Calculated density, volume per atom and bulk modulus for crystals of three elements

Listed below are 13 crystals of three elements together with their density, volume per atom and bulk modulus, each obtained from a PBE calculation in CP2K.

| crystal | structure | density (g/cm³) | volume per atom (Å³) | bulk modulus (GPa) |
|---|---|---|---|---|
| ZnCd2Te3 | P3m1 | 5.41 | 34.439 | 36.96 |
| NiPtAs4 | P2_1/c | 8.72 | 17.565 | 122.08 |
| BaTiS3 | R3m | 4.06 | 23.002 | 54.71 |
| In3SbAs2 | Imm2 | 5.31 | 32.121 | 43.90 |
| TiTaRu2 | Heusler | 11.67 | 15.332 | 234.97 |
| CsNaCl2 | R-3m | 2.84 | 33.096 | 15.65 |
| LuNiP | half-Heusler | 8.68 | 16.884 | 117.36 |
| TiRuTe | half-Heusler | 7.83 | 19.549 | 145.95 |
| K2ReI6 | Fm-3m | 4.41 | 42.893 | 10.13 |
| Pt2SiGe | P2_1/m | 12.58 | 16.199 | 152.47 |
| Ge2TeSe | R-3m | 5.83 | 25.055 | 53.54 |
| GeSn3Pb2 | Imm2 | 6.34 | 36.800 | 32.32 |
| AlCuIr | Pmmm | 9.42 | 16.609 | 144.74 |

- At 234.97 GPa, the bulk modulus of TiTaRu2 exceeds that of every other entry, and at 10.13 GPa, the bulk modulus of K2ReI6 is below all the rest.
- The volume per atom and the bulk modulus broadly move in opposite directions: entries whose volume per atom is larger mostly have a bulk modulus that is lower.
- TiRuTe and LuNiP illustrate an exception: the volume per atom of TiRuTe (19.549 Å³) is larger than that of LuNiP (16.884 Å³), but the bulk modulus of TiRuTe (145.95 GPa) is higher than that of LuNiP (117.36 GPa).
- A mean bulk modulus of 145.21 GPa is found for the 3 crystals that contain titanium, and one of 72.92 GPa for those that do not.

As a rule, volumes obtained with PBE are slightly above measured values, leaving densities slightly below them.